Calculated maximum atomic spin moment, volume per atom and formation energy across crystals that contain phosphorus

Using PBE in the unnamed code, we calculated the maximum atomic spin moment, volume per atom and formation energy of 11 crystals that contain phosphorus, and the results are listed below. The mean atomic mass is not a calculated result. It follows directly from the formula.

| crystal | structure | max. spin moment of an atom (μB) | mean atomic mass (u) | volume per atom (Å³) | formation energy (eV/atom) |
|---|---|---|---|---|---|
| TiNb2Mn3P6 | P-31m | 2.12 | 48.7 | 14.43 | -0.7789 |
| Mn3Cu3SbP2 | P-6 | 2.77 | 59.9 | 13.96 | -0.0371 |
| LaErAsP | R3m | 2.73 | 103.0 | 26.11 | -1.5074 |
| Mn3Cu3AsP2 | P-62m | 2.99 | 54.7 | 13.26 | -0.0699 |
| CoPO4 | P3_121 | 2.72 | 25.7 | 14.48 | -1.5865 |
| Ca3TiP2C | P-6m2 | 0.51 | 34.6 | 22.35 | -0.4256 |
| K2MnPI | Ima2 | 3.96 | 58.2 | 34.49 | -0.5724 |
| TiMnAsP | P3m1 | 2.61 | 52.2 | 15.56 | -0.7052 |
| Mn3Pt3SbP2 | P-6 | 3.60 | 103.8 | 15.96 | -0.2381 |
| VP2O7 | P2_1 | 0.79 | 22.5 | 13.12 | -2.1954 |
| Fe3Ni3P4Cl4 | Imm2 | 2.28 | 43.5 | 15.96 | -0.1678 |

For maximum atomic spin moment, the extremes are K2MnPI (3.96 μB), with the largest value, and Ca3TiP2C (0.51 μB), with the smallest value. There is a general tendency for the maximum atomic spin moment to be larger in crystals whose mean atomic mass is higher. Exceptions exist. For TiNb2Mn3P6, the mean atomic mass is 48.7 u and the maximum atomic spin moment 2.12 μB, for CoPO4 they are 25.7 u and 2.72 μB, so the mean atomic mass of TiNb2Mn3P6 is higher while its maximum atomic spin moment is smaller. Splitting the table, the 6 entries that contain manganese come out at a mean maximum atomic spin moment of 3.01 μB, compared with 1.81 μB for the remainder.

The volumes from PBE are usually slightly larger than measured, so the densities here are likely slightly low.